The table below lists the formation energy, lattice parameter a and band gap of 10 crystals of space group I-42d that contain selenium, which we calculate with HSE06 in VASP 6.6.1. We take the mean atomic mass from the formula, not from the calculations.

| crystal | formation energy (eV/atom) | a (Å) | mean atomic mass (u) | band gap (eV) |
|---|---|---|---|---|
| NaGaSe2 | -0.99 | 6.5985 | 63 | 2.845 |
| InAgSe2 | -0.56 | 6.1658 | 95 | 0.981 |
| MgHgSe2 | -0.85 | 6.0415 | 96 | 1.668 |
| AlAuSe2 | -0.61 | 5.8875 | 95 | 1.214 |
| MgZnSe2 | -1.13 | 5.8322 | 62 | 2.990 |
| InCuSe2 | -0.60 | 5.8276 | 84 | 0.852 |
| Ga2GeSe | -0.35 | 5.7467 | 73 | 1.124 |
| Ga2SiSe | -0.31 | 5.6778 | 62 | 1.774 |
| ZnBeSe2 | -0.89 | 5.4457 | 58 | 3.618 |
| CuBSe2 | -0.25 | 5.3222 | 58 | 2.413 |

At the top of the range for lattice parameter a stands NaGaSe2 with 6.5985 Å. At the bottom stands CuBSe2 with 5.3222 Å. Crystals with a larger lattice parameter a mostly have a higher mean atomic mass as well. One departure is seen for NaGaSe2, whose lattice parameter a of 6.5985 Å is larger than the 5.8875 Å of AlAuSe2, while its mean atomic mass of 63 u is lower than the 95 u of AlAuSe2. With 5.8322 Å and 5.8276 Å, MgZnSe2 and InCuSe2 hardly differ in lattice parameter a. Their mean atomic masses, 62 u and 84 u, differ clearly.